Results for point defects in crystals that contain yttrium: maximum shift of a host atom and maximum gap near the Fermi level

Calculated values of maximum shift of a host atom and maximum gap near the Fermi level are reported here for 19 point defects in crystals that contain yttrium. All calculations used PBE as implemented in Quantum ESPRESSO.

```
crystal,crystal structure,defect,max. shift of a host atom (Å),max. gap near the Fermi level (eV)
YPdSb,half-Heusler,"Y vacancy, cell of 23 atoms",0.0,0.27
YN,rock salt,"N vacancy, cell of 31 atoms",0.1,0.32
Y2Sc2AlN5,Cm,"N vacancy (next to 1 Al), cell of 29 atoms",0.1,0.33
YScN2,C2/m,"N vacancy (next to 2 Sc and 4 Y), cell of 31 atoms",0.1,0.46
Y3Sc4InN8,Pm,"Y-on-Sc antisite (site 3 of 4), cell of 32 atoms",0.1,0.50
YScGaN3,P3m1,"Y-on-Ga antisite, cell of 24 atoms",0.1,0.51
YAl2N3,P-3m1,"Y-on-Al antisite, cell of 24 atoms",0.2,0.58
YSc2In2N5,R3m,"N vacancy (site 5 of 5), cell of 29 atoms",0.2,0.73
Y2SeO2,P-3m1,"O vacancy, cell of 29 atoms",0.1,1.17
YAl2InN4,P3m1,"F interstitial, cell of 33 atoms",0.1,1.59
YScIn2N4,R-3m,"Sc-on-Y antisite, cell of 32 atoms",0.1,1.68
LiYS2,R-3m,"S vacancy, cell of 27 atoms",0.1,1.95
YAl3O6,C2/m,"O vacancy (next to 3 Al), cell of 29 atoms",0.5,2.21
YTaO4,P2/c,"O vacancy (4-fold site), cell of 23 atoms",0.1,2.30
Na3CaYSe4,P-43m,"Ca-on-Na antisite, cell of 36 atoms",0.2,2.44
LaYO3,P3m1,"Y vacancy (site 2 of 3), cell of 44 atoms",1.0,3.10
La3YO6,Pm,"La vacancy (site 3 of 3), cell of 29 atoms",0.8,3.40
YNbO4,P2/c,"Y-on-Nb antisite, cell of 24 atoms",0.3,3.53
LaYAl2O6,R32,"Y-on-Al antisite, cell of 40 atoms",0.3,4.65
```

Where the maximum gap near the Fermi level is larger, the maximum shift of a host atom is usually larger too. The tendency does not hold for the O vacancy in YTaO4 compared with the Y-on-Al antisite in YAl2N3. With maximum gap near the Fermi level values of 2.30 eV and 0.58 eV, their maximum shifts of a host atom are 0.1 Å and 0.2 Å, so the maximum shift of a host atom of the O vacancy in YTaO4 is smaller.

Of all entries, the Y-on-Al antisite in LaYAl2O6 shows the largest maximum gap near the Fermi level (4.65 eV) and the Y vacancy in YPdSb the smallest (0.27 eV). The mean maximum gap near the Fermi level is 3.72 eV among the 3 crystals that contain lanthanum and 1.29 eV among the rest.